Table of surface energy and band gap for films that contain sulfur

Below are 18 films that contain sulfur with their surface energy and band gap. The values come from PBEsol calculations run in VASP 6.6.1.

| crystal | crystal structure | film | surface energy (J/m²) | band gap (eV) |
|---|---|---|---|---|
| Cd5Te2SeS2(11-20) | R3m | 4.3 Å | 0.24 | 2.0 |
| BaSrZn2S2O2(010) | Amm2 | 7.7 Å | 0.79 | 2.0 |
| Hg4TeSeS2(010) | Cm | 10.8 Å | 0.16 | 0.4 |
| BaZrS3(001) | Pnma | 13.9 Å | 0.60 | 1.0 |
| CsAg3S2(100) | C2/m | 14.6 Å | 0.47 | 0.5 |
| PbSnS2(110) | P4/mmm | 8.7 Å | 0.32 | 0.2 |
| Al2In2S5O(100) | C2 | 18.1 Å | 0.54 | 0.9 |
| Na2CdSnS4(001) | I-42m | 13.1 Å | 0.74 | 0.7 |
| CdSO4(100) | Pmn2_1 | 16.3 Å | 0.39 | 3.0 |
| KInS2(11-20) | R-3m | 5.8 Å | 0.42 | 1.7 |
| Ag3AsS4(100) | Pmn2_1 | 15.5 Å | 0.31 | 0.8 |
| Ni3S2(10-11) | R32 | 12.0 Å | 0.90 | 0.0 |
| Ag3PS4(100) | Pmn2_1 | 11.3 Å | 0.32 | 1.8 |
| GaCuSeS(11-20) | P3m1 | 5.8 Å | 0.27 | 0.7 |
| MgCdTeS(11-20) | R3m | 8.6 Å | 0.31 | 1.8 |
| NaSnS2(11-20) | R-3m | 3.8 Å | 0.37 | 0.0 |
| Cd5SeS4(100) | Imm2 | 4.2 Å | 0.34 | 2.1 |
| Mg3Te2S(11-20) | P3m1 | 8.7 Å | 0.34 | 2.4 |

At one end of the surface energy column stands Ni3S2(10-11) with 0.90 J/m². At the other end stands Hg4TeSeS2(010) with 0.16 J/m². The band gap and the surface energy show no clear relation in this table. Of the crystals listed, 4 contain selenium. Their mean surface energy is 0.25 J/m², while the remaining crystals average 0.49 J/m².